Table of maximum gap near the Fermi level and change in volume per atom for point defects in crystals that contain sulfur

Values of maximum gap near the Fermi level and change in volume per atom are given for 9 point defects in crystals that contain sulfur. All were calculated with r2SCAN+D3(BJ) in the unnamed plane-wave code.

| crystal | crystal structure | defect | max. gap near the Fermi level (eV) | change in volume (%) |
|---|---|---|---|---|
| W2Mo3Se7S3 | Cm | As-doped, cell of 30 atoms | 0.837 | -0.7 |
| SnS2 | P6_3mc | Te-doped, cell of 54 atoms | 1.131 | 0.5 |
| GaS | R-3m | 12.5% Al | 1.946 | 0.1 |
| MoSeS | P-6m2 | V-doped, cell of 24 atoms | 0.536 | -1.1 |
| BeAg2SiS4 | I-4 | Ga-doped, cell of 40 atoms | 2.727 | 0.7 |
| WMo3Se3S5 | Pm | V-doped, cell of 24 atoms | 0.670 | -1.0 |
| CuCSN | R3m | 6.25% Cd | 1.333 | 2.9 |
| AlGa7Se5S3 | P3m1 | In-doped, cell of 48 atoms | 1.565 | 0.9 |
| AlCuSeS | Cm | Br-doped, −2.25% biaxial strain in the (11-20) plane, cell of 36 atoms | 0.875 | 0.1 |

A larger maximum gap near the Fermi level mostly goes with a larger change in volume per atom in this set. Against the trend, GaS with 12.5% Al, although its maximum gap near the Fermi level (1.946 eV) is larger than that of CuCSN with 6.25% Cd (1.333 eV), has a change in volume per atom of 0.1 %, which is smaller than the 2.9 % of CuCSN with 6.25% Cd. Among the 3 crystals that contain molybdenum, the change in volume per atom averages -0.9 %. The other crystals average 0.9 %.